### Computed density and mean nearest-neighbour distance for crystals that contain sulfur

For 13 crystals that contain sulfur, we calculated density and mean nearest-neighbour distance with RPBE in Quantum ESPRESSO 7.5. The results are in the table. The column with mean atomic mass needs no calculation. The formula fixes it.

```json
[
  {"crystal": "LuS (rock salt)", "density (g/cm³)": 8.70, "mean atomic mass (u)": 104, "mean nearest-neighbour distance (Å)": 2.703},
  {"crystal": "ZrHfSi2S2 (Imma)", "density (g/cm³)": 6.26, "mean atomic mass (u)": 65, "mean nearest-neighbour distance (Å)": 2.616},
  {"crystal": "ZnS (P6_3mc)", "density (g/cm³)": 3.89, "mean atomic mass (u)": 49, "mean nearest-neighbour distance (Å)": 2.381},
  {"crystal": "ZrHf3Si4S4 (I4mm)", "density (g/cm³)": 6.99, "mean atomic mass (u)": 72, "mean nearest-neighbour distance (Å)": 2.614},
  {"crystal": "HfSiS (P4/nmm)", "density (g/cm³)": 7.74, "mean atomic mass (u)": 80, "mean nearest-neighbour distance (Å)": 2.612},
  {"crystal": "MgS (rock salt)", "density (g/cm³)": 2.55, "mean atomic mass (u)": 28, "mean nearest-neighbour distance (Å)": 2.637},
  {"crystal": "ZrSiS (P4/nmm)", "density (g/cm³)": 4.80, "mean atomic mass (u)": 50, "mean nearest-neighbour distance (Å)": 2.623},
  {"crystal": "ZnCd2SeS2 (P3m1)", "density (g/cm³)": 4.57, "mean atomic mass (u)": 72, "mean nearest-neighbour distance (Å)": 2.514},
  {"crystal": "Cd2HgSeS2 (P3m1)", "density (g/cm³)": 5.47, "mean atomic mass (u)": 95, "mean nearest-neighbour distance (Å)": 2.636},
  {"crystal": "BeCd2SeS2 (P3m1)", "density (g/cm³)": 4.36, "mean atomic mass (u)": 63, "mean nearest-neighbour distance (Å)": 2.378},
  {"crystal": "MgCd2SeS2 (P3m1)", "density (g/cm³)": 3.97, "mean atomic mass (u)": 65, "mean nearest-neighbour distance (Å)": 2.564},
  {"crystal": "LuS (zinc blende)", "density (g/cm³)": 6.36, "mean atomic mass (u)": 104, "mean nearest-neighbour distance (Å)": 2.599},
  {"crystal": "Zr3HfSi4S4 (I4mm)", "density (g/cm³)": 5.52, "mean atomic mass (u)": 58, "mean nearest-neighbour distance (Å)": 2.620}
]
```

Across the table, the density ranges from 2.55 g/cm³ for MgS to 8.70 g/cm³ for LuS (rock salt). In most cases, the crystal with the higher density also has the higher mean atomic mass. ZrSiS and MgCd2SeS2 break the trend. With 4.80 g/cm³, the density of ZrSiS is higher than the 3.97 g/cm³ of MgCd2SeS2. The mean atomic mass of ZrSiS is lower, though: 50 u against 65 u. For MgCd2SeS2, the volume per atom is 27.313 Å³. For ZrSiS, it is 17.452 Å³. Because density is mean atomic mass divided by volume per atom, this extra room makes MgCd2SeS2 the less dense one despite its heavier atoms. The 4 crystals that contain hafnium have a mean density of 6.63 g/cm³. For the others, the mean is 4.96 g/cm³. ZrHfSi2S2 and LuS (zinc blende) have nearly the same density (6.26 g/cm³ and 6.36 g/cm³). Their mean atomic mass differs clearly: 65 u against 104 u. Volumes from RPBE are usually slightly larger than measured ones. Densities are therefore slightly too low.